# Calculated density, minimum optical phonon frequency, mean nearest-neighbour distance and maximum zone-centre phonon frequency without LO shift of crystals of space group Pm that contain tellurium

We calculate the density, minimum optical phonon frequency, mean nearest-neighbour distance and maximum zone-centre phonon frequency without LO shift of 11 crystals of space group Pm that contain tellurium with PET-MAD-S 1.6, using UPET 0.3.1, and collect the results in the table below.

| crystal | density (g/cm³) | min. optical phonon at Γ (cm⁻¹) | mean nearest-neighbour distance (Å) | max. phonon at Γ, no LO shift (cm⁻¹) |
|---|---|---|---|---|
| Zn6TeSe3S2 | 5.037 | 49.60 | 2.41 | 301 |
| ScGe4Bi3Te10 | 6.342 | -90.35 | 2.84 | 207 |
| Pd2Te2SeS | 7.300 | 78.09 | 2.56 | 246 |
| Cd6TeSe3S2 | 5.338 | 28.98 | 2.61 | 267 |
| Sb2As2Te5Se | 5.986 | -35.58 | 2.82 | 202 |
| Zn2Pb4Te5Se | 6.902 | 10.36 | 2.82 | 216 |
| BeCd2HgTe4 | 6.201 | 26.14 | 2.64 | 421 |
| Zn4TeSe2S | 5.151 | 49.78 | 2.42 | 282 |
| Hg6TeSe3S2 | 7.679 | 15.70 | 2.64 | 241 |
| Cd4TeSe2S | 5.414 | 25.72 | 2.62 | 250 |
| Ge5SnTe6 | 5.977 | 38.40 | 2.84 | 161 |

Pd2Te2SeS has the highest minimum optical phonon frequency in the table (78.09 cm⁻¹), and ScGe4Bi3Te10 has the lowest minimum optical phonon frequency (-90.35 cm⁻¹). Sorting by mean nearest-neighbour distance, we find that the minimum optical phonon frequency mostly falls as the mean nearest-neighbour distance rises. Ge5SnTe6 departs from this tendency. Its mean nearest-neighbour distance is larger than that of Hg6TeSe3S2 (2.84 Å against 2.64 Å), but its minimum optical phonon frequency is higher (38.40 cm⁻¹ against 15.70 cm⁻¹). Averaging over the 6 crystals that contain sulfur, we obtain a minimum optical phonon frequency of 41.31 cm⁻¹. The remaining crystals average -10.21 cm⁻¹. In this table, a negative frequency stands for an imaginary one. An imaginary frequency shows that the structure is not stable in this form.